# Transverse speed of sound, shear modulus and maximum zone-centre phonon frequency without LO shift of crystals that contain ruthenium

For 16 crystals that contain ruthenium, the transverse speed of sound, shear modulus and maximum zone-centre phonon frequency without LO shift were calculated with r2SCAN in the unnamed code. The results are listed in the table below.

```
crystal	structure	transverse speed of sound (km/s)	shear modulus (GPa)	max. phonon at Γ, no LO shift (cm⁻¹)
LaRuC	P4/nmm	2.081	31	476.90
Cu2AgRu	P3m1	2.278	53	241.17
PdRuGe	half-Heusler	2.340	54	251.46
Ta3GaRu2	P4/mmm	2.371	79	219.78
Ta3AlRu2	P4/mmm	2.633	91	290.92
Ru2Ge3	I4/mmm	2.711	71	250.13
NbRuSi	half-Heusler	2.778	56	259.73
RuWSi	half-Heusler	2.895	90	314.55
NiRuSi4	P4/mmm	3.107	52	395.16
Zr2RuC	P6_3/mmc	3.205	81	510.85
HfNiRuSi2	I-4m2	3.301	100	543.21
CoRuMo2	P4/mmm	3.398	124	253.30
NiRu3	P-6m2	3.614	152	274.26
Al2CoRu	Heusler	4.220	128	360.73
Al2Ru	Fddd	4.293	115	476.35
FeRuS4	P2/m	4.753	123	463.01
```

Of the crystals listed, NiRu3 has the highest shear modulus, 152 GPa, and LaRuC has the lowest, 31 GPa. There is a general tendency for the shear modulus to be higher where the transverse speed of sound is higher. NiRuSi4 and Ta3GaRu2 run against this tendency. Although the transverse speed of sound of NiRuSi4 is higher, 3.107 km/s as against 2.371 km/s, its shear modulus (52 GPa) is lower than that of Ta3GaRu2 (79 GPa). Another exception is FeRuS4. Its transverse speed of sound of 4.753 km/s is higher than the 3.614 km/s of NiRu3, yet its shear modulus, 123 GPa, is lower than that of NiRu3 (152 GPa).